In the following table, 19 cobalt-doped crystals are compared by their density of states near the Fermi level, change in volume per atom and maximum atomic spin moment, each value calculated with r2SCAN in the unnamed plane-wave code.

```
crystal	crystal structure	defect	DOS within 0.4 eV of the Fermi level (states/eV per atom)	change in volume (%)	max. spin moment of an atom (μB)
PtMo3	Pm-3n	Co-doped, cell of 32 atoms	0.96	-0.7	1.9
Rh	fcc	Co-doped, cell of 27 atoms	1.34	-0.5	2.2
Ni2Pt2Si3Ge	P4mm	Co-doped, −2% biaxial strain in the (001) plane, cell of 32 atoms	0.21	0.6	1.8
AlCu3Pt4	I4/mmm	Co-doped, cell of 32 atoms	0.40	-0.5	2.0
MnAl2FeRh4	P4/mmm	Co-doped, cell of 32 atoms	0.23	-0.6	3.9
Fe	hcp	Co-doped, cell of 36 atoms	0.96	22.5	2.9
FeGe2	I4/mcm	Co-doped, cell of 24 atoms	0.43	-0.2	2.0
NaTiO2	R3m	Co-doped, cell of 28 atoms	0.21	0.8	2.0
MnPt8	I4/mmm	Co-doped, cell of 27 atoms	0.95	-0.6	4.1
FePt3	P4/mmm	Co-doped, cell of 32 atoms	0.66	-0.7	3.6
CuPd	CsCl type	Co-doped, cell of 32 atoms	0.77	-0.6	2.1
FeNi	P4/mmm	Co-doped, cell of 32 atoms	0.59	-0.3	3.0
Cu3Pt	Cu3Au type	Co-doped, cell of 32 atoms	0.43	-0.8	1.9
Mn3Al10	P6_3/mmc	Co-doped, cell of 26 atoms	0.38	-1.0	2.2
MnFeNi6	Fm-3m	Co-doped, cell of 32 atoms	0.53	0.0	3.5
MnPt5P	P4/mmm	Co-doped, cell of 28 atoms	0.38	-0.8	4.3
ZrNi2Si2	I4/mmm	Co-doped, cell of 25 atoms	0.53	0.0	1.1
MnPt7	Fm-3m	Co-doped, cell of 32 atoms	1.00	-0.4	4.3
MnRu2Sb	Heusler	Co-doped, cell of 32 atoms	0.57	-0.5	3.8
```

Here, density of states near the Fermi level and maximum atomic spin moment vary without any clear connection between them. Averaged over the 3 crystals that contain aluminium, the density of states near the Fermi level is 0.34 states/eV per atom. For the remaining crystals the mean is 0.66 states/eV per atom. Close in density of states near the Fermi level (0.96 states/eV per atom and 0.95 states/eV per atom), the crystals Co-doped PtMo3 and Co-doped MnPt8 are far apart in maximum atomic spin moment, at 1.9 μB and 4.1 μB.